**Computed electron affinity, band gap, surface energy and ionisation energy for films that contain zinc**

Here you'll find 9 films that contain zinc. For each, the electron affinity, band gap, surface energy and ionisation energy were calculated with r2SCAN in the unnamed code.

| crystal | crystal structure | film | electron affinity (eV) | band gap (eV) | surface energy (J/m²) | ionisation energy (eV) |
|---|---|---|---|---|---|---|
| SrZnO2(010) | Pnma | 8.3 Å | 2.271 | 2.0 | 1.5 | 4.28 |
| MgZnO2(11-20) | R-3m | 7.5 Å | 3.654 | 1.2 | 2.1 | 4.88 |
| ZnP2(100) | Pna2_1 | 9.2 Å | 3.601 | 1.5 | 0.6 | 5.15 |
| ZnCdO2(010) | Pmn2_1 | 6.1 Å | 5.475 | 0.2 | 2.3 | 5.64 |
| Zn4CdTeSe4(100) | Imm2 | 8.2 Å | 3.670 | 2.0 | 0.3 | 5.68 |
| InGaZnO4(11-20) | R3m | 5.0 Å | 4.382 | 1.6 | 1.4 | 5.95 |
| Zn2SeS(11-20) | P3m1 | 9.7 Å | 3.398 | 2.7 | 0.4 | 6.12 |
| Zn2BeSe2S(11-20) | P3m1 | 5.7 Å | 3.616 | 2.6 | 0.4 | 6.17 |
| Mg2ZnCdSe4(100) | I-42m | 11.8 Å | 5.318 | 0.9 | 1.1 | 6.24 |

The surface energy and the band gap mostly move in opposite directions, so a higher surface energy usually means a smaller band gap. Compare SrZnO2(010) with ZnP2(100). Although the surface energy of SrZnO2(010) is higher (1.5 J/m² against 0.6 J/m²), its band gap is larger, at 2.0 eV against 1.5 eV. Among these, ZnCdO2(010) has the highest surface energy (2.3 J/m²) and Zn4CdTeSe4(100) has the lowest surface energy (0.3 J/m²). On average, the surface energy is 1.8 J/m² for the 4 crystals that contain oxygen and 0.6 J/m² for the rest.